Below are electron affinity, minimum direct gap and ionisation energy for 6 sheets that contain tin. Every value is a calculated result. The calculations used LAK and were run in VASP. The calculations start from structures that had already been relaxed with rev-vdW-DF2.

```
crystal             form  electron affinity (eV)  minimum direct gap (eV)  ionisation energy (eV)
SnSe        single layer                   2.959                      1.3                   4.293
Sn2SeS          2 layers                   3.197                      1.5                   4.343
GeSnSb4Te8      2 layers                   4.068                      0.4                   4.437
SnSb2Te4        2 layers                   4.031                      0.5                   4.490
PtSn3Se8    single layer                   4.768                      1.4                   6.143
ZrSnS4      single layer                   6.175                      1.6                   7.056
```

Crystals with a larger electron affinity mostly have a higher ionisation energy as well. GeSnSb4Te8 and SnSb2Te4 are an example of an exception. Although the electron affinity of GeSnSb4Te8 is larger, at 4.068 eV against 4.031 eV, its ionisation energy is lower, at 4.437 eV against 4.490 eV. The ionisation energy is highest for ZrSnS4 (7.056 eV) and lowest for SnSe (4.293 eV).